## Density and volume per atom of crystals that contain phosphorus

Here are 6 crystals that contain phosphorus with their density and volume per atom. The values come from PBEsol calculations run in GPAW 26.7.0.

\begin{tabular}{lrrr}
\hline
crystal & structure & density (g/cm³) & volume per atom (Å³) \\
\hline
FeMoP & Pnma & 8.53 & 11.860 \\
BiPO4 & Cmcm & 6.28 & 13.386 \\
Hf3P4 & I-43d & 9.39 & 16.662 \\
In2BiP & P4mm & 7.64 & 25.513 \\
Sr4P2O & I4/mmm & 3.94 & 25.766 \\
Ba3PN & Pm-3m & 4.96 & 30.571 \\
\hline
\end{tabular}

Crystals with a higher density mostly have a smaller volume per atom, though not in every case. Compare Hf3P4 and FeMoP: Hf3P4 has a density of 9.39 g/cm³ and FeMoP one of 8.53 g/cm³, so Hf3P4 has the higher density. Its volume per atom is larger, though: 16.662 Å³ for Hf3P4, 11.860 Å³ for FeMoP. Density is mean atomic mass over volume per atom. For Hf3P4 the volume per atom is larger than for FeMoP, but the mean atomic mass is higher too, 94 u against 61 u, and by enough to make Hf3P4 the denser of the two. Hf3P4 has the highest density in the table at 9.39 g/cm³, and Sr4P2O the lowest at 3.94 g/cm³.